# Crystals of space group C2/c and their Young's modulus and Debye temperature

For 16 crystals of space group C2/c, the Young's modulus and Debye temperature were calculated with PBEsol. The calculations were run in the unnamed code, and the results are collected in the table below. The column of mean atomic masses is derived from the formula, not from the calculations.

\begin{tabular}{lrrr}
\hline
crystal & Young's modulus (GPa) & elastic Debye temperature (K) & mean atomic mass (u) \\
\hline
BaTiS4 & 33.66 & 220 & 52 \\
Rb2KF3 & 39.45 & 252 & 45 \\
Sr3Si2Sb4 & 54.95 & 226 & 90 \\
LaNbSe4 & 57.77 & 216 & 91 \\
MgTeH2O5 & 60.57 & 373 & 26 \\
LaNbS4 & 72.79 & 294 & 60 \\
Sn3TeSe2 & 75.40 & 237 & 107 \\
Sr3Si2P4 & 83.39 & 361 & 49 \\
NaMgBO3 & 90.77 & 526 & 18 \\
Ge3TeSe2 & 107.57 & 313 & 84 \\
LaNbO4 & 140.79 & 416 & 49 \\
SbO2 & 154.44 & 434 & 51 \\
YBiO4 & 154.51 & 392 & 60 \\
Ga2GeO5 & 166.39 & 506 & 37 \\
Co5B2 & 265.55 & 553 & 45 \\
Fe5B2 & 289.75 & 604 & 43 \\
\hline
\end{tabular}

Crystals with a higher Debye temperature tend to have a higher Young's modulus as well. The tendency does not hold for NaMgBO3 and YBiO4: NaMgBO3 has the higher Debye temperature, 526 K against 392 K, but a lower Young's modulus, 90.77 GPa against 154.51 GPa. Rb2KF3 and LaNbSe4 likewise do not follow the tendency. With 252 K, Rb2KF3 has a higher Debye temperature than LaNbSe4, which reaches 216 K. The Young's modulus of Rb2KF3 is nonetheless lower, at 39.45 GPa against 57.77 GPa. The Debye temperature ranges from 216 K for LaNbSe4 to 604 K for Fe5B2. The mean Debye temperature is 561 K for the 3 crystals that contain boron. It is 326 K for all other crystals in the table. The Debye temperature decreases at every step of the series LaNbO4 416 K, LaNbS4 294 K, LaNbSe4 216 K.